The calculations used PBE as implemented in GPAW. They were carried out for 8 crystals of the Cu3Au type. The table gives the resulting density of states near the Fermi level and lattice parameter a.

| crystal | DOS within 0.2 eV of the Fermi level (states/eV per atom) | a (Å) |
|---|---|---|
| Ag3Ge | 0.338 | 4.15 |
| NbCd3 | 0.445 | 4.30 |
| ZrAl3 | 0.458 | 4.10 |
| NaPb3 | 0.530 | 4.94 |
| ZrCd3 | 0.821 | 4.41 |
| CrRh3 | 0.996 | 3.80 |
| ZrRu3 | 1.138 | 3.95 |
| HfAg3 | 1.166 | 4.24 |

The lattice parameters a and the densities of states near the Fermi level of these crystals appear unrelated. No crystal in the table exceeds the lattice parameter a of NaPb3, which is 4.94 Å. None falls below that of CrRh3, which is 3.80 Å.